For 10 films with (100) faces, the electron affinity, ionisation energy and band gap were calculated with r2SCAN+D3(BJ) using the unnamed plane-wave code, and the results are collected in the table below.

```
crystal	crystal structure	film	electron affinity (eV)	ionisation energy (eV)	band gap (eV)
ZrTiO4(100)	I-4m2	3.9 Å	3.422	7.49	4.07
ZrHfO4(100)	Pmmn	7.2 Å	2.047	6.11	4.06
Sr2HfSnO6(100)	I4/m	11.3 Å	2.992	6.33	3.33
SrCaO4(100)	I422	12.1 Å	1.040	3.97	2.93
GaAlN2(100)	P-4m2	14.1 Å	3.254	5.84	2.59
AlGa4P5(100)	Imm2	3.9 Å	3.653	5.90	2.25
V2O5(100)	Pmmn	8.8 Å	5.693	7.42	1.73
ZnO(100)	P4_2/mnm	11.0 Å	4.356	5.77	1.41
BaCdPF(100)	P4/nmm	10.9 Å	2.525	3.74	1.21
La4S3N2(100)	Pnnm	13.6 Å	2.286	3.02	0.74
```

In terms of ionisation energy, the extremes are ZrTiO4(100) (7.49 eV) and La4S3N2(100) (3.02 eV). Crystals with a larger band gap generally have a higher ionisation energy as well, although the trend is not without exceptions.

The tendency does not hold for SrCaO4(100) and V2O5(100). The band gap is 2.93 eV for SrCaO4(100) and 1.73 eV for V2O5(100), while the ionisation energy is 3.97 eV and 7.42 eV respectively, so the ionisation energy of SrCaO4(100) is lower. Averaged over the 6 crystals that contain oxygen, the ionisation energy is 6.18 eV. The remaining crystals average 4.62 eV.